Band gaps of crystals of space group Imm2 that contain selenium

Using TPSS in VASP, we obtained the band gaps of 15 crystals of space group Imm2 that contain selenium. The table shows them. The structures come from an earlier relaxation with r2SCAN. Unlike the other columns, the mean atomic mass needs no calculation. The formula gives it.

| crystal | band gap (eV) | mean atomic mass (u) |
|---|---|---|
| Hg5Te4Se | 0.000 | 159 |
| Hg5SeS4 | 0.000 | 121 |
| BiP3Te4Se2 | 0.000 | 97 |
| BiSb3Te4Se2 | 0.000 | 124 |
| Hg3TeSeS | 0.000 | 140 |
| Mg2CdWSe6 | 0.269 | 82 |
| Cd3TeSeS | 0.696 | 96 |
| Cd5Te4Se | 0.736 | 115 |
| Cd3SeS2 | 1.039 | 80 |
| Cd5SeS4 | 1.079 | 77 |
| Zn5Te4Se | 1.236 | 92 |
| Zn3TeSeS | 1.269 | 72 |
| MgZn2Se3 | 1.914 | 65 |
| Zn5SeS4 | 2.009 | 53 |
| Mg5SeS4 | 3.178 | 33 |

Consider Zn3TeSeS 1.269 eV, Cd3TeSeS 0.696 eV, Hg3TeSeS 0.000 eV. Here one element is replaced by the next one down its group. Each step lowers the band gap. The band gap largely runs against the mean atomic mass. Crystals with a higher mean atomic mass mostly show a smaller band gap. Compare Cd5Te4Se with Mg2CdWSe6. The mean atomic mass of Cd5Te4Se is higher, at 115 u against 82 u. But its band gap is larger, at 0.736 eV against 0.269 eV. On average, the band gap is 0.000 eV for the 3 crystals that contain mercury. For the rest, it is 1.119 eV.

Calculations of this kind cannot confirm that each crystal can be made. Some of them exist only on paper.